**Elastic constant C13, elastic constant C33 and effective electron mass of crystals that contain magnesium**

Here we have 10 crystals that contain magnesium, and for each one the table lists the elastic constant C13, elastic constant C33 and effective electron mass, which we calculated with HSE06 in the unnamed code.

```
crystal     structure  C13 (GPa)  C33 (GPa)  electron mass (mₑ)
MgHgTe2         I-42d      32.88         51                 0.1
MgS          wurtzite      42.57         86                 0.3
MgCdSe2         P-4m2      42.78         61                 0.2
Mg2GaAgSe4      I-42m      43.84         62                 0.2
Ca3MgC4N8        R-3m      53.83        237                 0.6
MgSn3C4N8        R-3m      56.13        185                 0.5
MgHfF6            R-3      58.46        104                 0.6
MgZn3C4N8        R-3m      74.15        402                 0.6
MgZrN2           P3m1      74.78        361                 0.8
MgWN2        P6_3/mmc      92.61        580                 0.4
```

The effective electron mass spans from 0.1 mₑ for MgHgTe2 up to 0.8 mₑ for MgZrN2. A crystal with a larger effective electron mass here usually also has a higher elastic constant C33, though it isn't a strict rule. Not every crystal fits, though. Ca3MgC4N8 has an effective electron mass of 0.6 mₑ against 0.4 mₑ for MgWN2, but its elastic constant C33, at 237 GPa, is lower than the 580 GPa of MgWN2.